## Films that contain oxygen compared by ionisation energy, electron affinity and band gap

What follows is a table of 10 films that contain oxygen. For each, the ionisation energy, electron affinity and band gap come from calculations with r2SCAN, carried out in the unnamed plane-wave code.

| crystal | crystal structure | film | ionisation energy (eV) | electron affinity (eV) | band gap (eV) |
|---|---|---|---|---|---|
| LaSbO4(010) | Pbcn | 19.4 Å | 5.47 | 2.0 | 3.47 |
| NbAlO4(010) | Pbcn | 11.3 Å | 7.10 | 3.9 | 3.18 |
| Lu4S5O(100) | C2 | 19.6 Å | 5.82 | 2.9 | 2.89 |
| Zr5Ti5Se2O18(100) | – | 10 Å, Se at the surface | 7.23 | 4.8 | 2.47 |
| Ta2O5(010) | Pmmn | 6.6 Å | 5.88 | 3.5 | 2.43 |
| BaSr2CaO4(11-20) | – | 8 Å, Ca at the surface | 3.51 | 1.1 | 2.41 |
| SnSiO4(010) | Cmmm | 13.0 Å | 7.56 | 5.3 | 2.25 |
| NiMoO4(110) | Cmcm | 4.7 Å | 7.17 | 5.8 | 1.34 |
| Ag2SeO4(001) | Fddd | 12.5 Å | 6.52 | 5.4 | 1.14 |
| Cs2O(11-20) | R-3m | 8.2 Å | 2.00 | 1.0 | 1.05 |

There is a general tendency in the table for a higher ionisation energy to go along with a larger electron affinity. The tendency does not hold everywhere. Compared with Ag2SeO4(001), Zr5Ti5Se2O18(100) has a higher ionisation energy (7.23 eV against 6.52 eV) but a smaller electron affinity (4.8 eV against 5.4 eV).

A further exception appears with SnSiO4(010) and NiMoO4(110). The ionisation energy of SnSiO4(010) is higher, at 7.56 eV compared with 7.17 eV for NiMoO4(110), but its electron affinity, 5.3 eV, is smaller than that of NiMoO4(110), which is 5.8 eV. The largest electron affinity belongs to NiMoO4(110) (5.8 eV), while Cs2O(11-20) has the smallest (1.0 eV).